This table covers 11 films that contain arsenic. Its columns hold the maximum atomic spin moment, density of states near the Fermi level, work function and surface energy, which we obtain from PBEsol calculations in SIESTA 5.4.2.

```
crystal          crystal structure    film  max. spin moment of an atom (μB)  DOS within 0.2 eV of the Fermi level (states/eV per atom)  work function (eV)  surface energy (J/m²)
Na2CdFeAs2(001)              P-4m2  14.4 Å                             3.136                                                      0.701                1.82                   0.29
RbFe2As2(101)               I4/mmm   3.6 Å                             2.240                                                      0.631                3.97                   1.02
KFe2As2(101)                I4/mmm   3.6 Å                             2.216                                                      0.618                4.14                   1.08
BaCr2As2(101)               I4/mmm  11.4 Å                             3.346                                                      0.715                3.82                   1.13
CaCoNiAs2(100)               I-4m2   4.0 Å                             0.001                                                      0.628                4.57                   1.14
SrMnCuAs2(100)               I-4m2   8.1 Å                             3.994                                                      0.300                3.85                   1.16
SrCo2As2(101)               I4/mmm  11.1 Å                             0.001                                                      0.751                4.12                   1.21
CaCo2As2(101)               I4/mmm   3.7 Å                             0.000                                                      0.717                4.48                   1.31
MnPtAs(110)           half-Heusler  10.5 Å                             4.185                                                      0.387                4.55                   1.38
NbMnAs2(11-20)               P-3m1   5.1 Å                             3.629                                                      0.581                4.45                   1.64
MnAs(100)                     Pnma  10.8 Å                             3.393                                                      0.524                4.77                   1.98
```

We find the largest maximum atomic spin moment for MnPtAs(110), at 4.185 μB, and the smallest maximum atomic spin moment for CaCo2As2(101), at 0.000 μB. The maximum atomic spin moment and the density of states near the Fermi level mostly move in opposite directions in this table. The tendency fails for BaCr2As2(101) against KFe2As2(101): the maximum atomic spin moment of BaCr2As2(101) is larger (3.346 μB versus 2.216 μB), and still its density of states near the Fermi level is higher (0.715 states/eV per atom versus 0.618 states/eV per atom).